# A look at mean nearest-neighbour distance, work function, surface energy and density of states near the Fermi level in films that contain ruthenium

The following table brings together 9 films that contain ruthenium, with mean nearest-neighbour distance, work function, surface energy and density of states near the Fermi level for each, as calculated with PBE in the program GPAW.

```json
[
  {"crystal": "IrRu(11-20)", "crystal structure": "WC type", "film": "9.6 Å", "mean nearest-neighbour distance (Å)": 2.609, "work function (eV)": 4.7, "surface energy (J/m²)": 3.2, "DOS within 0.2 eV of the Fermi level (states/eV per atom)": 1.4},
  {"crystal": "Co2RhRu(110)", "crystal structure": "P4/mmm", "film": "5.6 Å", "mean nearest-neighbour distance (Å)": 2.534, "work function (eV)": 4.8, "surface energy (J/m²)": 2.6, "DOS within 0.2 eV of the Fermi level (states/eV per atom)": 2.1},
  {"crystal": "Co2Ru(0001)", "crystal structure": "CdI2 type", "film": "12.5 Å", "mean nearest-neighbour distance (Å)": 2.510, "work function (eV)": 5.0, "surface energy (J/m²)": 2.3, "DOS within 0.2 eV of the Fermi level (states/eV per atom)": 1.5},
  {"crystal": "FeRu(110)", "crystal structure": "CsCl type", "film": "8.4 Å", "mean nearest-neighbour distance (Å)": 2.533, "work function (eV)": 4.8, "surface energy (J/m²)": 2.3, "DOS within 0.2 eV of the Fermi level (states/eV per atom)": 1.5},
  {"crystal": "Al2CuRu(110)", "crystal structure": "P4/mmm", "film": "4.3 Å", "mean nearest-neighbour distance (Å)": 2.568, "work function (eV)": 4.6, "surface energy (J/m²)": 1.6, "DOS within 0.2 eV of the Fermi level (states/eV per atom)": 0.6},
  {"crystal": "Al4CuRu(100)", "crystal structure": "I422", "film": "9.0 Å", "mean nearest-neighbour distance (Å)": 2.526, "work function (eV)": 4.3, "surface energy (J/m²)": 1.6, "DOS within 0.2 eV of the Fermi level (states/eV per atom)": 0.6},
  {"crystal": "Al3NiRu(110)", "crystal structure": "I4mm", "film": "8.7 Å", "mean nearest-neighbour distance (Å)": 2.488, "work function (eV)": 4.6, "surface energy (J/m²)": 1.5, "DOS within 0.2 eV of the Fermi level (states/eV per atom)": 0.5},
  {"crystal": "LaRuSi3(100)", "crystal structure": "I4mm", "film": "4.3 Å", "mean nearest-neighbour distance (Å)": 2.543, "work function (eV)": 4.1, "surface energy (J/m²)": 1.3, "DOS within 0.2 eV of the Fermi level (states/eV per atom)": 0.6},
  {"crystal": "PdRuSi4(11-20)", "crystal structure": "R-3m", "film": "8.1 Å", "mean nearest-neighbour distance (Å)": 2.433, "work function (eV)": 4.6, "surface energy (J/m²)": 1.1, "DOS within 0.2 eV of the Fermi level (states/eV per atom)": 0.4}
]
```

There is a general trend linking the two properties. Crystals whose density of states near the Fermi level is higher mostly have a work function that is larger too. The comparison between LaRuSi3(100) and PdRuSi4(11-20) breaks the pattern. The density of states near the Fermi level is 0.6 states/eV per atom for LaRuSi3(100) and 0.4 states/eV per atom for PdRuSi4(11-20), but the work function of LaRuSi3(100), 4.1 eV, is smaller than the 4.6 eV found for PdRuSi4(11-20). At one end of the range stands Co2Ru(0001), whose work function of 5.0 eV is the largest here. At the other end is LaRuSi3(100), with 4.1 eV.